Here we have 18 point defects in crystals that contain arsenic, and for each one the table lists the substitution energy and distance to the site's neighbours, all calculated with PET-OMAD-S in UPET.

| crystal | crystal structure | defect | substitution energy (eV) | mean distance to neighbours (Å) |
|---|---|---|---|---|
| Al3BAs2P2 | P3m1 | Si-doped, cell of 32 atoms | -1.0 | 2.245 |
| CaNi2As2 | I4/mmm | Si-doped, cell of 25 atoms | -0.2 | 2.281 |
| BaRu2As2 | I4/mmm | Si-doped, cell of 25 atoms | 0.1 | 2.330 |
| InB2As2P | P3m1 | Si-doped, cell of 24 atoms | 0.2 | 2.367 |
| Ga4AsP3 | P-4m2 | Al-doped, cell of 32 atoms | -0.3 | 2.400 |
| Al3Ga2As5 | R3m | Zn-doped, cell of 30 atoms | 0.7 | 2.441 |
| AlInAs2 | R3m | Ge-doped, −1.2% biaxial strain in the (0001) plane, cell of 28 atoms | 0.4 | 2.460 |
| Al2Ga3SbAs4 | R3m | Ge-doped, cell of 30 atoms | 0.9 | 2.489 |
| In4AsP3 | R3m | Cd-doped, cell of 32 atoms | 0.7 | 2.535 |
| AlGa2As2N | Imm2 | Sn-doped, cell of 30 atoms | 0.9 | 2.542 |
| Al4B3As6N | Cm | In-doped, cell of 42 atoms | -0.6 | 2.576 |
| GaAlAs2 | P3m1 | Sn-doped, −0.8% biaxial strain in the (0001) plane, cell of 36 atoms | 0.9 | 2.595 |
| Mg2Si2AsP3 | C2 | Te-doped, cell of 64 atoms | 0.2 | 2.705 |
| AlGa5As6 | P3m1 | Pb-doped, cell of 36 atoms | 1.5 | 2.706 |
| AlInAsP | Pmm2 | Te-doped, cell of 32 atoms | 0.2 | 2.777 |
| AlGaSbAs | R3m | Pb-doped, cell of 28 atoms | 1.3 | 2.832 |
| Li2Mg3As2Se | P4/mmm | I-doped, cell of 32 atoms | 1.2 | 2.879 |
| K4Na4AsPCl2 | Pm | Te-doped, cell of 24 atoms | 1.0 | 3.360 |

As a rough rule in this table, a larger distance to the site's neighbours goes along with a higher substitution energy, with some exceptions. One exception is Te-doped AlInAsP against Ge-doped Al2Ga3SbAs4: Te-doped AlInAsP has the larger distance to the site's neighbours (2.777 Å against 2.489 Å), yet its substitution energy is lower, 0.2 eV against 0.9 eV. Of all the crystals here, Te-doped K4Na4AsPCl2 gives the largest distance to the site's neighbours, 3.360 Å, and Si-doped Al3BAs2P2 the smallest distance to the site's neighbours, 2.245 Å.